The table lists the change in volume per atom, substitution energy and distance to the site's neighbours of 11 point defects in crystals that contain chromium, calculated with MACE-MPA-0 in MACE.

\begin{tabular}{lrrrrr}
\hline
crystal & crystal structure & defect & change in volume (\%) & substitution energy (eV) & mean distance to neighbours (Å) \\
\hline
Ti3CrN4 & P4/mmm & C-doped, cell of 32 atoms & 0.1 & 1.369 & 2.0780 \\
TiCrN2 & P4/mmm & Co-doped, cell of 32 atoms & 0.5 & 1.344 & 2.1409 \\
NbCr2 & cubic Laves & Cu-doped, cell of 24 atoms & -0.1 & 0.668 & 2.5353 \\
Cr3Si & Pm-3n & Co-doped, cell of 32 atoms & -0.4 & 0.441 & 2.6079 \\
TiCrAlC & P6\_3mc & V-doped, cell of 32 atoms & -0.7 & 0.357 & 2.0182 \\
CrNiAs & P-62m & Ga-doped, cell of 27 atoms & -0.3 & 0.285 & 2.4517 \\
MgCr5Se8 & F-43m & V-doped, cell of 28 atoms & 0.4 & -0.120 & 2.4933 \\
CrTe & rock salt & Mn-doped, cell of 32 atoms & 0.2 & -0.210 & 2.8916 \\
TaCr2 & cubic Laves & Mn-doped, cell of 24 atoms & -0.1 & -0.254 & 2.4429 \\
Cr3Ge2 & P-6m2 & Si-doped, cell of 30 atoms & -0.9 & -0.332 & 2.3388 \\
CrCo2Si & Heusler & Mn-doped, cell of 32 atoms & -0.4 & -0.558 & 2.4471 \\
\hline
\end{tabular}

In this table the distance to the site's neighbours and the substitution energy show no clear relation. Ga-doped CrNiAs and Mn-doped CrCo2Si have nearly the same distance to the site's neighbours, 2.4517 Å and 2.4471 Å, but clearly different substitution energies: 0.285 eV and −0.558 eV. Each defect is neutral, and its energy is taken relative to the pure elements, with which atoms are exchanged.